## Calculated electron affinity and band gap of sheets that contain selenium

The table below lists the electron affinity and band gap of 13 sheets that contain selenium, which I calculated with HSE06+D3 in VASP 6.6.1.

```
crystal	form	electron affinity (eV)	band gap (eV)
In2TeSe	2 layers	4.4	1.55
AsSe2	single layer	3.2	2.63
BiSe2	single layer	4.0	1.85
Ga2Se5	single layer	3.6	2.33
MgPSe3	2 layers	3.5	3.08
HfSe2	single layer	4.8	1.30
Mg2Al2Se5	single layer	3.1	2.33
Al2Se5	4 layers	3.7	2.24
ZrSn3Se8	2 layers	5.6	0.79
AlIn2Se3	2 layers	3.8	2.36
SbSe2	4 layers	3.8	1.32
Hf2TiSe4S2	2 layers	5.1	0.90
Sb2Te2Se	single layer	4.3	1.02
```

Where the band gap is larger, the electron affinity is mostly smaller. Not every pair fits. For MgPSe3 and Mg2Al2Se5 the band gap is 3.08 eV and 2.33 eV, the electron affinity 3.5 eV and 3.1 eV, so MgPSe3 has the larger electron affinity in spite of its larger band gap. If we sort the table by band gap, ZrSn3Se8 comes at one end with 0.79 eV and MgPSe3 at the other with 3.08 eV.